## Comparison of mercury-doped crystals by calculated change in volume per atom, maximum gap near the Fermi level and distance to the site's neighbours

Listed below are the change in volume per atom, maximum gap near the Fermi level and distance to the site's neighbours of 8 mercury-doped crystals, as calculated with r2SCAN+D3(BJ) in the unnamed code.

| crystal | crystal structure | defect | change in volume (%) | max. gap near the Fermi level (eV) | mean distance to neighbours (Å) |
|---|---|---|---|---|---|
| Ga3InCu4O8 | P2/m | Hg-doped, cell of 32 atoms | 2.468 | 0.4 | 2.1514 |
| GaS | P6_3/mmc | Hg-doped, cell of 32 atoms | -0.102 | 1.5 | 2.5277 |
| Al4As3P | Amm2 | Hg-doped, cell of 64 atoms | 0.600 | 1.5 | 2.5746 |
| CdTe | P3_121 | Hg-doped, cell of 24 atoms | 0.081 | 0.5 | 2.8681 |
| GaInO3 | P6_3/mmc | Hg-doped, cell of 40 atoms | 0.782 | 1.3 | 2.2738 |
| AlGa3O6 | R3 | Hg-doped, cell of 40 atoms | 2.651 | 2.9 | 2.2270 |
| BP | wurtzite | Hg-doped, cell of 72 atoms | 2.436 | 0.7 | 2.3086 |
| ZnS | P6_3mc | Hg-doped, cell of 48 atoms | 1.197 | 2.5 | 2.4970 |

The largest change in volume per atom in the table is found for Hg-doped AlGa3O6 (2.651 %), and the smallest change in volume per atom for Hg-doped GaS (-0.102 %). Across the table, a larger change in volume per atom mostly coincides with a smaller distance to the site's neighbours. One deviation is seen for Hg-doped Al4As3P compared with Hg-doped GaS: the change in volume per atom is larger for Hg-doped Al4As3P (0.600 %) than for Hg-doped GaS (-0.102 %), whereas the distance to the site's neighbours of Hg-doped Al4As3P (2.5746 Å) is larger than that of Hg-doped GaS (2.5277 Å). The 3 crystals that contain oxygen have a mean change in volume per atom of 1.967 %, compared with 0.842 % for the remaining crystals.